# Calculated Debye temperature, lattice parameter a and shear modulus of crystals of space group P6_222 that contain silicon

Calculated Debye temperature, lattice parameter a and shear modulus are given for 6 crystals of space group P6_222 that contain silicon, using MACE-MPA-0 as implemented in MACE 0.3.16.

\begin{tabular}{lrrr}
\hline
crystal & elastic Debye temperature (K) & a (Å) & shear modulus (GPa) \\
\hline
SiO2 & 541 & 5.10 & 35.80 \\
MoSi2 & 731 & 4.63 & 173.84 \\
TiSi2 & 725 & 4.72 & 115.91 \\
VSi2 & 797 & 4.56 & 148.81 \\
CrSi2 & 758 & 4.45 & 138.70 \\
NbSi2 & 662 & 4.79 & 134.96 \\
\hline
\end{tabular}

The largest lattice parameter a in the table belongs to SiO2 (5.10 Å), the smallest to CrSi2 (4.45 Å). Where the lattice parameter a is larger, the Debye temperature is usually lower. Compared with CrSi2, VSi2 has a larger lattice parameter a (4.56 Å versus 4.45 Å) and yet a higher Debye temperature (797 K versus 758 K).